This table collects the calculated surface energy, band gap and electron affinity of 15 films with (11-20) faces. CP2K 2026.2 serves for all calculations, which use PBE.

\begin{tabular}{lrrrrr}
\hline
crystal & crystal structure & film & surface energy (J/m²) & band gap (eV) & electron affinity (eV) \\
\hline
SiGeC(11-20) & P3m1 & 10.0 Å & 0.587 & 0.191 & 4.26 \\
SiSn2C(11-20) & P3m1 & 3.9 Å & 0.502 & 0.270 & 4.19 \\
ScInCu2O4(11-20) & P-3m1 & 8.3 Å & 0.881 & 0.318 & 4.07 \\
SiGe2Pb(11-20) & P3m1 & 4.2 Å & 0.555 & 0.393 & 4.32 \\
GeSnTeSe(11-20) & R3m & 6.4 Å & 0.319 & 0.540 & 4.15 \\
BaCd2TeC(11-20) & P3m1 & 4.4 Å & 0.351 & 0.687 & 2.69 \\
B2PN(11-20) & P3m1 & 5.8 Å & -0.445 & 0.881 & 4.38 \\
CuAgBr2(11-20) & R3m & 4.2 Å & 0.043 & 1.249 & 3.75 \\
Al3In2Sb5(11-20) & R3m & 4.5 Å & 0.363 & 1.315 & 3.81 \\
Ga5AsP4(11-20) & R3m & 3.9 Å & 0.536 & 1.877 & 3.63 \\
BN(11-20) & wurtzite & 3.8 Å & 2.496 & 2.197 & 4.11 \\
Zn2TeSe(11-20) & R3m & 4.2 Å & 0.176 & 2.527 & 3.05 \\
YBiO3(11-20) & P3m1 & 3.8 Å & 0.541 & 3.340 & 2.15 \\
ScAlO3(11-20) & R3c & 5.1 Å & 1.376 & 3.769 & 2.66 \\
LuF3(11-20) & P-3m1 & 7.7 Å & 0.383 & 6.469 & 1.82 \\
\hline
\end{tabular}

The largest band gap belongs to LuF3(11-20) (6.469 eV) and the smallest band gap to SiGeC(11-20) (0.191 eV). The band gap and the electron affinity run in opposite directions: where the band gap is larger, the electron affinity is usually smaller. Compared with BaCd2TeC(11-20), BN(11-20) has a larger band gap (2.197 eV against 0.687 eV), yet a larger electron affinity (4.11 eV against 2.69 eV), contrary to the trend. B2PN(11-20) and ScInCu2O4(11-20) form another exception. B2PN(11-20) has the larger band gap (0.881 eV versus 0.318 eV), yet its electron affinity is larger (4.38 eV versus 4.07 eV). The 3 crystals that contain silicon have a mean band gap of 0.285 eV, and the remaining ones a mean band gap of 2.097 eV.